The table below lists the volume per atom, effective electron mass and formation energy of 7 crystals that contain tin. All values were calculated with RPBE in VASP.

| crystal | volume per atom (Å³) | electron mass (mₑ) | formation energy (eV/atom) |
|---|---|---|---|
| Si22GeSn (P1) | 21.464 | 0.3 | 0.03 |
| Ge2SnO6 (C222) | 19.130 | 0.4 | −1.36 |
| ZrHfGeSnO8 (I-4) | 11.486 | 0.5 | −2.33 |
| BeCdSn2P4 (I-4) | 23.607 | 0.1 | −0.14 |
| WSnO5 (Pmc2_1) | 13.891 | 0.5 | −1.61 |
| SnO2 (rutile) | 12.858 | 0.2 | −1.50 |
| SnC2O6 (C222) | 12.595 | 0.6 | −0.69 |

Crystals with a larger volume per atom mostly have a smaller effective electron mass, though this is a tendency and not a strict rule. Ge2SnO6 and SnO2 go against this trend. Ge2SnO6 has the larger volume per atom of the two (19.130 Å³ against 12.858 Å³), yet its effective electron mass (0.4 mₑ) is larger than that of SnO2 (0.2 mₑ). The effective electron mass ranges from 0.1 mₑ for BeCdSn2P4 to 0.6 mₑ for SnC2O6.